Notes on sheets that contain selenium: minimum direct gap and effective hole mass

Below are 8 sheets that contain selenium. For each, the minimum direct gap and effective hole mass were calculated with PBE, using CP2K 2026.2. The structures used here come from an earlier relaxation with PBE+D3(BJ).

```
crystal             form  minimum direct gap (eV)  hole mass (mₑ)
ZrHf3Se4S4  single layer                     0.74           0.205
Hf2SnSe3S3      2 layers                     0.89           0.226
Mo2TeSeS2       2 layers                     0.93           1.995
PtSnSe2S2       3 layers                     0.84           0.709
ZrHf3Se7S   single layer                     0.53           0.183
W2Se3S      single layer                     1.70           0.442
W2SeS3          3 layers                     0.87           0.875
HfSn2Se6        2 layers                     0.82           0.272
```

- Among these crystals, the minimum direct gap of W2Se3S is largest, namely 1.70 eV. That of ZrHf3Se7S is smallest, namely 0.53 eV.
- Crystals with a larger effective hole mass tend to have a larger minimum direct gap as well. The rule is not strict.
- Compare PtSnSe2S2 and Hf2SnSe3S3. The effective hole mass of PtSnSe2S2 is larger, at 0.709 mₑ against 0.226 mₑ. Yet its minimum direct gap is smaller: 0.84 eV against 0.89 eV.
- The 4 crystals that contain hafnium have a mean minimum direct gap of 0.74 eV. For the others, the mean is 1.08 eV.